Using GPAW 26.7.0 with PBEsol, the maximum atomic spin moments were calculated for 6 crystals of space group I4/mmm that contain iron. The table below shows what came out. Before these calculations, the crystal structures had been relaxed with PBE. We should keep in mind that the mean atomic mass is not a calculated result. It is simply read off from the formula.

```
crystal     max. spin moment of an atom (μB)  mean atomic mass (u)
MgFe2B2                                 1.28                 31.52
Fe                                      1.48                 55.84
AlGaFe4Co6                              2.79                 56.14
LuFe2B2                                 1.46                 61.66
ZnFeRuGe                                1.58                 73.73
FePd3                                   3.20                 93.78
```

The maximum atomic spin moment spans a range from 1.28 μB for MgFe2B2 up to 3.20 μB for FePd3. These are the smallest and largest values in the table. Comparing any two crystals in the table, the one with the higher mean atomic mass will usually have the larger maximum atomic spin moment too. This is a general pattern rather than a rule without exceptions.

One exception is given by LuFe2B2 and Fe, with values of mean atomic mass of 61.66 u and 55.84 u and values of maximum atomic spin moment of 1.46 μB and 1.48 μB. Here the crystal with the higher mean atomic mass, LuFe2B2, has the smaller maximum atomic spin moment. Fe and AlGaFe4Co6 have nearly the same mean atomic mass, 55.84 u and 56.14 u, but their maximum atomic spin moment differs clearly: 1.48 μB against 2.79 μB.